The data cover 9 films that contain silicon. For each one the table gives the work function and density of states near the Fermi level. We calculated them with RPBE, using SIESTA 5.4.2. Before these calculations, all structures had been relaxed with PBEsol.

| crystal | crystal structure | film | work function (eV) | DOS within 0.2 eV of the Fermi level (states/eV per atom) |
|---|---|---|---|---|
| TiPtSi2(100) | Pmn2_1 | 8.0 Å | 4.14 | 0.483 |
| WMoSi4(100) | C2/m | 15.6 Å | 4.35 | 0.274 |
| NiSi(001) | P2_13 | 8.9 Å | 4.52 | 0.320 |
| CoNi2Si6(001) | Immm | 17.0 Å | 4.58 | 0.167 |
| VSi2(0001) | P6_222 | 6.3 Å | 3.87 | 0.598 |
| TiSiGe(010) | Fdd2 | 8.6 Å | 3.56 | 0.890 |
| NiRuSi2(110) | P4/mmm | 4.1 Å | 4.69 | 0.430 |
| WSi2(001) | – | 12 Å, Si at the surface | 4.34 | 0.494 |
| Ti2Si3Ge(100) | C2 | 6.3 Å | 3.90 | 0.632 |

In most cases, the density of states near the Fermi level is lower where the work function is larger. This is a tendency, not a rule. The trend does not hold for NiRuSi2(110) and WMoSi4(100). Work function: 4.69 eV for NiRuSi2(110), 4.35 eV for WMoSi4(100). Density of states near the Fermi level: 0.430 states/eV per atom for NiRuSi2(110), 0.274 states/eV per atom for WMoSi4(100). So NiRuSi2(110) has the larger work function, but its density of states near the Fermi level is higher.

Mean work function: 4.60 eV for the 3 crystals that contain nickel, 4.03 eV for the others. Among these crystals, the work function of NiRuSi2(110) is largest, at 4.69 eV. The work function of TiSiGe(010) is smallest, at 3.56 eV.